**Crystals of space group P-6m2 that contain germanium: density, mean nearest-neighbour distance and lattice parameter c**

Below are 6 crystals of space group P-6m2 that contain germanium. For each one, the table shows the density, mean nearest-neighbour distance and lattice parameter c that come out of our optB88-vdW calculations in SIESTA.

| crystal | density (g/cm³) | mean nearest-neighbour distance (Å) | c (Å) |
|---|---|---|---|
| Ti2SiGe | 4.6 | 2.6088 | 6.4659 |
| Ni2GeP | 6.8 | 2.3769 | 5.0096 |
| Co2GeP | 7.1 | 2.3368 | 5.0657 |
| Fe2GeP | 6.9 | 2.3192 | 5.3869 |
| ZnGeN2 | 5.1 | 1.9063 | 5.7404 |
| GeSiC2 | 3.3 | 1.8470 | 7.0444 |

The table shows a clear tendency. Crystals whose density is higher mostly have a lattice parameter c that is smaller. Co2GeP breaks this: its density is 7.1 g/cm³ against 6.8 g/cm³ for Ni2GeP, so it has the higher density, yet its lattice parameter c of 5.0657 Å is larger than the 5.0096 Å of Ni2GeP.

Group the 3 crystals that contain phosphorus together, and their mean lattice parameter c comes to 5.1541 Å. The rest come to 6.4169 Å. Of all these crystals, Ni2GeP shows the smallest lattice parameter c at 5.0096 Å, while GeSiC2 reaches 7.0444 Å, the largest lattice parameter c here.